Results for crystals with the half-Heusler structure that contain tin: volume per atom and minimum optical phonon frequency

We calculate the volume per atom and minimum optical phonon frequency of 13 crystals with the half-Heusler structure that contain tin with r2SCAN in VASP 6.6.1, and the table below gives the results.

| crystal | volume per atom (Å³) | min. optical phonon at Γ (cm⁻¹) |
|---|---|---|
| MgAuSn | 22.2 | 132.87 |
| CePdSn | 24.9 | 109.28 |
| ThPtSn | 26.2 | 109.32 |
| MnAuSn | 21.3 | 145.68 |
| HfPdSn | 21.0 | 151.10 |
| ThNiSn | 23.5 | 142.31 |
| TiPdSn | 19.6 | 191.12 |
| HfNiSn | 18.6 | 172.15 |
| YPdSn | 24.1 | 121.81 |
| ScInSn | 27.2 | 95.59 |
| ZrPdSn | 21.5 | 173.32 |
| ThPdSn | 26.0 | 127.94 |
| ScPdSn | 21.6 | 149.61 |

ScInSn has the largest volume per atom in the table, 27.2 Å³, and HfNiSn has the smallest volume per atom, 18.6 Å³. The minimum optical phonon frequency tends to fall as the volume per atom rises: where the volume per atom is larger, the minimum optical phonon frequency is mostly lower.

ZrPdSn and HfPdSn go against this tendency. The volume per atom of ZrPdSn is larger (21.5 Å³ against 21.0 Å³), yet its minimum optical phonon frequency is higher (173.32 cm⁻¹ against 151.10 cm⁻¹). The series ThNiSn 23.5 Å³, ThPdSn 26.0 Å³, ThPtSn 26.2 Å³ replaces one element by the next one down the group, and each step raises the volume per atom.